## Computed maximum shift of a host atom and density of states near the Fermi level of hydrogen interstitials

Here 9 hydrogen interstitials are listed with maximum shift of a host atom and density of states near the Fermi level. These values were calculated in VASP 6.6.1 with PBEsol.

| crystal | crystal structure | defect | max. shift of a host atom (Å) | DOS within 0.4 eV of the Fermi level (states/eV per atom) |
|---|---|---|---|---|
| Zr2HfN3 | I4/mmm | H interstitial, cell of 31 atoms | 0.1 | 0.298 |
| Al3InC3 | P-6m2 | H interstitial, cell of 29 atoms | 0.2 | 0.205 |
| AlTc2 | I4/mmm | H interstitial, cell of 28 atoms | 0.1 | 0.456 |
| BaCd2Sb2 | P-3m1 | H interstitial, cell of 31 atoms | 0.2 | 0.127 |
| WN | NiAs type | H interstitial, cell of 37 atoms | 0.1 | 0.399 |
| Ta | bcc | H interstitial, cell of 33 atoms | 0.1 | 1.210 |
| Re2W | P-3m1 | H interstitial, cell of 25 atoms | 0.0 | 0.821 |
| AlSb | P1 | H interstitial, cell of 31 atoms | 0.3 | 0.429 |
| Si5Sn | P3m1 | H interstitial, cell of 37 atoms | 0.6 | 0.190 |

Where the maximum shift of a host atom is larger, the density of states near the Fermi level is usually lower. One exception is the H interstitial in AlSb. Its maximum shift of a host atom of 0.3 Å exceeds the 0.1 Å of the H interstitial in Zr2HfN3. Its density of states near the Fermi level, 0.429 states/eV per atom, is nevertheless higher than the 0.298 states/eV per atom of the H interstitial in Zr2HfN3.